# Crystals that contain palladium: bulk modulus and formation energy

For 10 crystals that contain palladium, we calculated the bulk modulus and formation energy with PET-OMAD-S in UPET, and the results are listed in the table. The mean atomic mass follows from the formula of each crystal and was not calculated.

```
crystal        structure  bulk modulus (GPa)  mean atomic mass (u)  formation energy (eV/atom)
PdIr             WC type                 284                 149.3                       0.154
PdPtSiGe          Pmn2_1                 159                 100.6                      -0.600
Pd2SiGe           P2_1/c                 146                  78.4                      -0.575
InCuPd2            P-6m2                 131                  97.8                      -0.140
PdTe           NiAs type                 109                 117.0                      -0.353
BaCaPd4P4         I4/mmm                 107                  72.7                      -0.840
Sc4Zn4Cd2PdPt         Cm                 103                  80.6                      -0.524
PdPtSe4           Pca2_1                 102                 102.9                      -0.269
Pd4Te5Se3             R3                  84                 108.4                      -0.294
Cd7Pd               Pmm2                  72                 111.7                      -0.116
```

The bulk modulus runs from 72 GPa for Cd7Pd up to 284 GPa for PdIr. The bulk modulus and the formation energy of these crystals do not follow each other in any clear way. A similar bulk modulus does not mean a similar formation energy. For PdTe the values are 109 GPa and -0.353 eV/atom, for BaCaPd4P4 they are 107 GPa and -0.840 eV/atom.